The table lists the effective hole masses of 10 crystals that contain tellurium, calculated with HISS in the unnamed code. Before these calculations, each structure was relaxed with HSE06. Mean atomic mass comes from the formula, not from the calculations.

\begin{tabular}{lrrr}
\hline
crystal & structure & mean atomic mass (u) & hole mass (mₑ) \\
\hline
In2GeTe & I-42d & 107.5 & 0.093 \\
Sn2Te5 & C2/m & 125.1 & 0.182 \\
Mg2CdHgTe4 & P3m1 & 109.0 & 0.277 \\
MgHgTe2 & I-42d & 120.0 & 0.287 \\
Ag2GeTeS2 & Imm2 & 80.0 & 0.319 \\
Al3AgP2Te2 & P-4m2 & 63.2 & 0.598 \\
Al6Ag2AsP3Te4 & Fmm2 & 66.0 & 0.611 \\
Al3AgAsPTe2 & I2\_12\_12\_1 & 68.7 & 0.625 \\
Al6Ag2As3PTe4 & Fmm2 & 71.5 & 0.638 \\
Al3AgAs2Te2 & P-4m2 & 74.2 & 0.652 \\
\hline
\end{tabular}

The effective hole mass ranges from 0.093 mₑ for In2GeTe to 0.652 mₑ for Al3AgAs2Te2. Effective hole mass and mean atomic mass mostly move in opposite directions here.

Al3AgAs2Te2 runs against this: its effective hole mass is larger than that of Al3AgP2Te2 (0.652 mₑ against 0.598 mₑ), but its mean atomic mass is higher (74.2 u against 63.2 u). MgHgTe2 and In2GeTe also deviate. The effective hole mass of MgHgTe2 is larger (0.287 mₑ against 0.093 mₑ), but its mean atomic mass, 120.0 u, is higher than the 107.5 u of In2GeTe. Averaged over the 5 crystals that contain aluminium, the effective hole mass is 0.625 mₑ. The remaining crystals average 0.232 mₑ. Calculations of this kind do not show whether all of these crystals can be made, and some exist only on paper.